We calculated band gaps for 8 crystals that contain magnesium. The runs used LDA in FLEUR. Results are in the table. Before these calculations, the structures were relaxed with r2SCAN. Note on the mass column: it is taken from the formula and was not calculated. LDA usually gives band gaps below the measured values.

| crystal | band gap (eV) | mean atomic mass (u) |
|---|---|---|
| MgSnSb2 (R3m) | 0.0 | 96.6 |
| Mg2TeSe (R3m) | 1.5 | 63.8 |
| MgGeAsP (I2_12_12_1) | 1.1 | 50.7 |
| MgCd2O3 (P3m1) | 0.2 | 49.5 |
| MgMoN2 (P6_3/mmc) | 0.8 | 37.1 |
| MgTiO3 (R-3) | 3.6 | 24.0 |
| MgF2 (P4_2/mnm) | 6.8 | 20.8 |
| MgH2 (Pbcn) | 3.3 | 8.8 |

The trend is negative. Crystals whose mean atomic mass is higher usually show a smaller band gap. Compare Mg2TeSe and MgCd2O3. Mean atomic mass: 63.8 u and 49.5 u. Band gap: 1.5 eV and 0.2 eV. So Mg2TeSe has the higher mean atomic mass but the larger band gap. MgF2 has the largest band gap in the table, at 6.8 eV. MgSnSb2 has the smallest, at 0.0 eV.